### Calculated density of states near the Fermi level and product of resistivity and mean free path for crystals that contain arsenic

This table covers 7 crystals that contain arsenic. It gives their density of states near the Fermi level and product of resistivity and mean free path, calculated with r2SCAN. The program was the unnamed code. Structures: relaxed first with PBEsol, a separate method.

```
crystal            DOS within 0.2 eV of the Fermi level (states/eV per atom)  resistivity × mean free path (×10⁻¹⁶ Ω m²)
CoAs (NiAs type)                                                         0.6                                       8.188
TiAs (NiAs type)                                                         0.8                                      13.091
BaPd2As2 (I4/mmm)                                                        0.4                                      14.285
GaSbAsN (Pmm2)                                                           0.2                                      26.235
GaInAsN (Pmm2)                                                           0.2                                      30.652
BaAg2As2 (I4/mmm)                                                        0.3                                      34.120
AlGaAsN (Pmm2)                                                           0.1                                      52.168
```

The highest density of states near the Fermi level belongs to TiAs, at 0.8 states/eV per atom. The lowest density of states near the Fermi level belongs to AlGaAsN, at 0.1 states/eV per atom. The product of resistivity and mean free path and the density of states near the Fermi level tend to move in opposite directions. A larger product of resistivity and mean free path usually comes with a lower density of states near the Fermi level. Compare BaAg2As2 and GaSbAsN. The product of resistivity and mean free path of BaAg2As2 is larger: 34.120 ×10⁻¹⁶ Ω m² against 26.235 ×10⁻¹⁶ Ω m². But its density of states near the Fermi level is higher: 0.3 states/eV per atom against 0.2 states/eV per atom. The mean density of states near the Fermi level is 0.2 states/eV per atom for the 3 crystals that contain gallium, and 0.5 states/eV per atom for the rest.